### Crystals that contain sulfur compared by elastic constant C33, elastic constant C11, mean nearest-neighbour distance and elastic constant C44

The table lists elastic constant C33, elastic constant C11, mean nearest-neighbour distance and elastic constant C44 for 10 crystals that contain sulfur, calculated at the Stillinger-Weber level with LAMMPS 22 Jul 2025. Whether every one of these crystals can be made is not shown by these calculations. Some exist only on paper.

| crystal | C33 (GPa) | C11 (GPa) | mean nearest-neighbour distance (Å) | C44 (GPa) |
|---|---|---|---|---|
| Cd2TeS (P-4m2) | 81.4 | 79.16 | 2.62 | 32.5 |
| ZnHg3Te2S2 (P3m1) | 91.9 | 77.02 | 2.54 | 18.5 |
| Cd3Se2S (I-4m2) | 93.7 | 104.14 | 2.58 | 39.0 |
| Zn2Hg4Te3S3 (P3m1) | 96.7 | 89.80 | 2.56 | 17.3 |
| Hg3SeS2 (P31m) | 98.2 | 93.80 | 2.55 | 20.1 |
| Cd3Hg2Se3S2 (R3m) | 101.8 | 98.75 | 2.57 | 25.6 |
| CdZnS2 (I-42d) | 107.5 | 110.77 | 2.40 | 38.7 |
| CdHgS2 (P6_3mc) | 115.4 | 109.99 | 2.53 | 29.4 |
| ZnHg2S3 (P3m1) | 126.0 | 123.09 | 2.43 | 23.5 |
| CdZnS2 (R3m) | 135.3 | 139.06 | 2.39 | 32.3 |

A higher elastic constant C33 tends to go with a smaller mean nearest-neighbour distance. An exception is Cd3Hg2Se3S2: its elastic constant C33 is higher than that of ZnHg3Te2S2 (101.8 GPa against 91.9 GPa), yet its mean nearest-neighbour distance is larger (2.57 Å against 2.54 Å).